This report covers 11 crystals that contain carbon. Their formation energies were obtained from PBE calculations carried out with VASP 6.6.1. The mean atomic mass is included for reference and is simply worked out from the formula of each crystal.

| crystal | structure | mean atomic mass (u) | formation energy (eV/atom) |
|---|---|---|---|
| VAlC2 | R3m | 25 | 0.100 |
| Li3AuB4C4 | P2/m | 26 | −0.166 |
| LiAgCO3 | Pm | 29 | −1.290 |
| Ca4Co3BC4 | C2/m | 33 | −0.039 |
| Fe9Si4C2 | I-42m | 43 | −0.081 |
| Ho2Co3C6 | Cmmm | 53 | 0.226 |
| Si3SnPbC3 | P3m1 | 56 | 0.416 |
| Hf2Ti2CN3 | R3m | 63 | −1.546 |
| LuAlHgC2 | P-4m2 | 85 | 0.594 |
| Fe2W3C | P4_132 | 113 | 0.036 |
| Co2W4C | Fd-3m | 124 | −0.071 |

LuAlHgC2 has the highest formation energy in the table, at 0.594 eV/atom, and Hf2Ti2CN3 has the lowest formation energy, at −1.546 eV/atom. We looked for a trend between the mean atomic mass and the formation energy here and found none worth stating.